**Crystals of space group Pm and their calculated volume per atom and density**

For 13 crystals of space group Pm, the volume per atom and density were calculated with r2SCAN+D3(BJ), using VASP, and are collected in the table that follows. The mean atomic mass requires no calculation of the kind described above, since it is fixed by the formula.

| crystal | volume per atom (Å³) | density (g/cm³) | mean atomic mass (u) |
|---|---|---|---|
| CdHg3O4 | 15.336 | 10.53 | 97.3 |
| Cu3Ag3Sn2 | 16.151 | 9.66 | 94.0 |
| ReWSe2S2 | 19.122 | 8.57 | 98.7 |
| W2Mo2TeSe3S4 | 19.779 | 7.36 | 87.7 |
| HfW2MoSe4S4 | 19.954 | 7.53 | 90.5 |
| VWMo2Se8 | 20.317 | 7.21 | 88.2 |
| WMo3Te4S4 | 21.673 | 7.09 | 92.5 |
| TaSnSe2S2 | 23.823 | 6.06 | 87.0 |
| Al2Ga6Te3Se3S2 | 26.045 | 4.61 | 72.3 |
| GaIn3Se2S2 | 26.677 | 4.95 | 79.5 |
| TiSnTe2Se2 | 27.543 | 5.83 | 96.6 |
| Ga2In2Sb3As | 29.882 | 5.62 | 101.2 |
| Bi3SbTe6 | 34.476 | 7.29 | 151.4 |

The volume per atom ranges from 15.336 Å³ for CdHg3O4 to 34.476 Å³ for Bi3SbTe6. A higher density is generally accompanied by a smaller volume per atom in this table. The tendency does not hold in every case. Compare Bi3SbTe6 and Al2Ga6Te3Se3S2: the former has the higher density (7.29 g/cm³ against 4.61 g/cm³), but its volume per atom is larger (34.476 Å³ against 26.045 Å³). One might expect Bi3SbTe6, with its larger volume per atom, to be the less dense of the two. It is not, because its atoms are heavier on average: 151.4 u as against 72.3 u for Al2Ga6Te3Se3S2. As density equals mean atomic mass divided by volume per atom, this is the whole explanation. The crystals VWMo2Se8 and Bi3SbTe6 have nearly the same density (7.21 g/cm³ and 7.29 g/cm³) but clearly different volumes per atom (20.317 Å³ and 34.476 Å³). Calculations of this kind leave open whether every one of these crystals can be made, and some of them exist only on paper.